The minimum optical phonon frequency, maximum zone-centre phonon frequency without LO shift and volume per atom of crystals that contain oxygen

The table covers 10 crystals that contain oxygen. Its columns give the minimum optical phonon frequency, maximum zone-centre phonon frequency without LO shift and volume per atom, as calculated with SevenNet-0 in SevenNet.

```
crystal     structure  min. optical phonon at Γ (cm⁻¹)  max. phonon at Γ, no LO shift (cm⁻¹)  volume per atom (Å³)
Ce2YScO6         P3m1                             59.3                                 444.8                 14.08
MgCuO2           P3m1                             50.1                                 513.3                 11.91
BiSbO4          P-4m2                           −200.7                                 552.7                 13.35
MgHfO3           P4mm                             58.5                                 628.8                 13.99
ZrO2         P4_2/mnm                             99.9                                 715.1                 13.35
SrDyPbSbO6      F-43m                           −163.9                                 775.8                 14.81
SrZr2PbO6         R3m                           −131.3                                 788.4                 15.08
Y2NiSnO6       P4/mmm                           −205.6                                 823.8                 12.47
Mg3ZrHf2O9     P4/mmm                           −239.1                                 843.1                 13.70
Nb2VSbO10          Pm                           −525.9                                 932.0                 13.78
```

The minimum optical phonon frequency of ZrO2 is 99.9 cm⁻¹. This is the highest value in the table. The minimum optical phonon frequency of Nb2VSbO10 is the lowest, at −525.9 cm⁻¹. The table shows a tendency. The higher the maximum zone-centre phonon frequency without LO shift, the lower the minimum optical phonon frequency, in most cases. ZrO2 goes against this tendency when set beside MgCuO2. Its maximum zone-centre phonon frequency without LO shift is higher (715.1 cm⁻¹ against 513.3 cm⁻¹). Its minimum optical phonon frequency is higher (99.9 cm⁻¹ against 50.1 cm⁻¹). An additional exception involves SrZr2PbO6 and BiSbO4. SrZr2PbO6 has a higher maximum zone-centre phonon frequency without LO shift, with 788.4 cm⁻¹ against 552.7 cm⁻¹ for BiSbO4. Its minimum optical phonon frequency of −131.3 cm⁻¹ is nevertheless higher than the −200.7 cm⁻¹ of BiSbO4. Some frequencies in the table are negative. By convention, these are imaginary frequencies. Their presence shows that the structure is not stable in this form.